## Calculated transverse speed of sound, elastic constant C33 and bulk modulus of crystals that contain selenium

Below are PET-OMat-S+D3(BJ) values of transverse speed of sound, elastic constant C33 and bulk modulus for 10 crystals that contain selenium, all calculated with UPET 0.3.1.

| crystal | structure | transverse speed of sound (km/s) | C33 (GPa) | bulk modulus (GPa) |
|---|---|---|---|---|
| Zn2Hg2TeSe2S | P3m1 | 1.56 | 101.80 | 51.86 |
| MgZn2Te2Se | I-4m2 | 1.94 | 66.08 | 47.52 |
| Zn4Te3Se | P3m1 | 1.98 | 101.65 | 51.39 |
| Mg3TeSeS | P3m1 | 1.99 | 65.58 | 46.08 |
| MgZn2SeS2 | P3m1 | 2.49 | 115.04 | 65.17 |
| Zn3TeSe2 | I-4m2 | 2.11 | 74.71 | 57.12 |
| HgCdSe2 | R3m | 1.43 | 75.71 | 47.99 |
| Li2ZrSeO6 | R3 | 4.38 | 247.83 | 140.44 |
| ZnAlInSe4 | I-4 | 2.11 | 53.38 | 39.39 |
| Hg4Te3Se | P3m1 | 1.24 | 68.89 | 40.19 |

- Values of elastic constant C33 range from 53.38 GPa for ZnAlInSe4 to 247.83 GPa for Li2ZrSeO6.
- In most cases, the higher the bulk modulus, the higher the elastic constant C33.
- Compared with Zn4Te3Se, Zn3TeSe2 has a higher bulk modulus (57.12 GPa versus 51.39 GPa) and yet a lower elastic constant C33 (74.71 GPa versus 101.65 GPa).